**Computed distance to the site's neighbours, change in volume per atom, maximum gap near the Fermi level and maximum atomic spin moment for point defects in crystals that contain oxygen**

Here are the distance to the site's neighbours, change in volume per atom, maximum gap near the Fermi level and maximum atomic spin moment I calculated for 12 point defects in crystals that contain oxygen, using PBE as implemented in Quantum ESPRESSO.

| crystal | crystal structure | defect | mean distance to neighbours (Å) | change in volume (%) | max. gap near the Fermi level (eV) | max. spin moment of an atom (μB) |
|---|---|---|---|---|---|---|
| SiO2 | C2 | Ga-doped, cell of 24 atoms | 1.834 | 3.228 | 5.2 | 0.2 |
| ZrO2 | P4_2/nmc | Y-doped, cell of 24 atoms | 2.281 | 1.982 | 4.1 | 0.1 |
| TiZnO3 | R-3 | Sc-doped, cell of 40 atoms | 2.114 | 0.927 | 3.1 | 0.1 |
| BaO2 | I4/mmm | 25% Cl | 3.190 | 32.776 | 2.9 | 0.5 |
| ScAlO3 | R3c | 25% Pb | 2.355 | 11.345 | 2.5 | 0.1 |
| YAlO3 | R3 | 16.7% P | 2.640 | 9.523 | 2.3 | 0.4 |
| HfSi2SnO8 | I-4m2 | 25% B | 1.496 | -1.861 | 2.2 | 0.2 |
| NaLiNb2O6 | R3 | Hg-doped, cell of 40 atoms | 2.635 | 4.242 | 2.1 | 0.2 |
| SiGe2PbO8 | C2 | 6.25% N | 1.900 | 0.556 | 1.9 | 0.7 |
| TiO2 | Pnma | N-doped, cell of 24 atoms | 1.896 | 1.199 | 1.2 | 0.6 |
| HfTiO4 | Pmma | 12.5% N | 2.108 | 1.096 | 1.2 | 0.6 |
| LaCrO3 | R-3c | Co-doped, cell of 30 atoms | 1.956 | -0.891 | 0.6 | 2.2 |

- The distance to the site's neighbours follows the change in volume per atom fairly well, in the sense that crystals whose change in volume per atom is larger mostly have a larger distance to the site's neighbours too.
- An example that does not follow the pattern is Ga-doped SiO2, whose change in volume per atom of 3.228 % exceeds the 0.927 % of Sc-doped TiZnO3, while the distance to the site's neighbours of Ga-doped SiO2 (1.834 Å) is smaller than that of Sc-doped TiZnO3 (2.114 Å).
- The change in volume per atom ranges from -1.861 % for HfSi2SnO8 with 25% B up to 32.776 % for BaO2 with 25% Cl.